The Debye temperature and maximum zone-centre phonon frequency without LO shift of 10 crystals of space group C2/m were computed in UPET 0.3.1 at the PET-MAD-S 1.6 level and are listed here.

\begin{tabular}{lrr}
\hline
crystal & elastic Debye temperature (K) & max. phonon at Γ, no LO shift (cm⁻¹) \\
\hline
Sc3Al2N5 & 958.04 & 664.00 \\
W2SiGeO8 & 676.67 & 848.87 \\
YAlN2 & 644.28 & 734.75 \\
Hf3Ti2NbC6 & 628.52 & 702.01 \\
TaNbC2 & 510.90 & 615.89 \\
Hf3P4 & 354.96 & 404.16 \\
W6Mo & 342.76 & 213.58 \\
Ta2Br & 272.47 & 197.21 \\
Hf4CdPt & 217.78 & 166.50 \\
Sn5PbTe6 & 182.49 & 111.04 \\
\hline
\end{tabular}

In most pairs, the crystal with the higher maximum zone-centre phonon frequency without LO shift also has the higher Debye temperature. Compare YAlN2 with Sc3Al2N5: the maximum zone-centre phonon frequency without LO shift is 734.75 cm⁻¹ against 664.00 cm⁻¹, while the Debye temperature is 644.28 K against 958.04 K, so YAlN2 has the lower Debye temperature despite the higher maximum zone-centre phonon frequency without LO shift. The highest Debye temperature in the table belongs to Sc3Al2N5, at 958.04 K, and the lowest to Sn5PbTe6, at 182.49 K.